Calculated formation energy and maximum atomic spin moment of crystals of four elements

For 11 crystals of four elements, we report the formation energy and maximum atomic spin moment as obtained from calculations with PBE, run in SIESTA.

| crystal | structure | formation energy (eV/atom) | max. spin moment of an atom (μB) |
|---|---|---|---|
| Na2MnZnP2 | P-4m2 | −0.4623 | 3.81 |
| Ba2FeSnO6 | Fm-3m | −2.0628 | 3.21 |
| Fe2Ni4PdPt | Pmmm | −0.1216 | 3.04 |
| Sr3HfMn2O9 | P4/mmm | −2.6779 | 2.78 |
| Ca4Sc2Mn2O11 | P4/mmm | −2.7249 | 2.58 |
| HfTiV2O8 | P2 | −2.8347 | 1.06 |
| Hf2RuSiN4 | Pmmm | −0.9311 | 0.83 |
| TiTaNb2Co8 | P3m1 | −0.1968 | 0.81 |
| ScRu2BiO6 | R3 | −1.5085 | 0.74 |
| TiTa2NbO8 | Imm2 | −2.8362 | 0.64 |
| Cd2Co3Ni3C2 | P4mm | 0.0578 | 0.49 |

The formation energy is highest for Cd2Co3Ni3C2, with 0.0578 eV/atom, and lowest for TiTa2NbO8, with −2.8362 eV/atom. The formation energies do not follow the maximum atomic spin moments in any clear way across this set. Taken together, the 6 crystals in the table that contain oxygen reach a mean formation energy of −2.4408 eV/atom, while the others average −0.3308 eV/atom.